The table lists the basal-plane product of resistivity and mean free path, Fermi velocity and density of 13 crystals that contain zirconium, calculated with PBEsol in VASP.

```
crystal	structure	basal-plane product of resistivity and mean free path (×10⁻¹⁶ Ω m²)	mean Fermi velocity (×10⁵ m/s)	density (g/cm³)
ZrAs	R3m	43.880	3.2	6.925
MgZr3	I4/mmm	26.128	2.6	5.713
Zr2CN	P-3m1	21.720	4.9	7.036
ZrVSi2	P4/mmm	13.981	2.9	4.918
ZrNbC2	P-3m1	12.914	5.0	6.933
ZrHfN2	R3m	12.633	6.3	8.434
LuZrN2	R-3m	11.133	8.4	9.918
ZrHfCN	R3m	10.431	8.5	10.194
ZrAs	wurtzite	10.348	1.6	5.311
ZrTaC2	P4/mmm	10.182	7.5	10.470
ZrIn	P4/nmm	8.070	3.2	7.637
ZrTaCN	R3m	8.031	7.7	10.809
ZrTaN2	P-3m1	7.890	5.0	10.947
```

- A higher density mostly goes with a higher Fermi velocity.
- The tendency does not hold for ZrTaN2 and LuZrN2: the density of ZrTaN2 is higher (10.947 g/cm³ against 9.918 g/cm³), but its Fermi velocity, 5.0 ×10⁵ m/s, is lower than that of LuZrN2, 8.4 ×10⁵ m/s.
- In the table, the highest Fermi velocity belongs to ZrHfCN (8.5 ×10⁵ m/s) and the lowest Fermi velocity to ZrAs (wurtzite) (1.6 ×10⁵ m/s).
- The 6 crystals that contain nitrogen have a mean Fermi velocity of 6.8 ×10⁵ m/s, the others one of 3.7 ×10⁵ m/s.